### Calculated lattice parameter c, mean nearest-neighbour distance and band gap of crystals of space group Cm that contain selenium

Listed are 12 crystals of space group Cm that contain selenium with their lattice parameter c, mean nearest-neighbour distance and band gap, all computed at the revPBE level in SIESTA.

```
crystal	c (Å)	mean nearest-neighbour distance (Å)	band gap (eV)
Ge2Sn2Te3Se	7.9810	2.90	0.5
In4TeSe2S	8.3781	2.85	0.3
Cd2Hg3Te3Se2	11.2191	2.76	0.0
Mg3Cd2Te3Se2	11.1076	2.71	1.4
Mg2Hg2TeSe3	7.7092	2.70	0.5
Mg2Cd2TeSe3	7.7121	2.69	1.1
Hg4TeSeS2	7.5688	2.63	0.0
Cd4TeSeS2	7.5845	2.63	0.6
Zn3Cd2Te3Se2	10.7832	2.61	0.8
Ga4TeSe2S	7.9920	2.60	0.6
Mg2Zn2TeSe3	7.4908	2.60	1.5
Al4TeSe2S	8.0499	2.53	0.0
```

Across these crystals, band gap and mean nearest-neighbour distance vary without a clear connection. Averaged over the 4 crystals that contain magnesium, the band gap is 1.1 eV. Over the others it is 0.3 eV.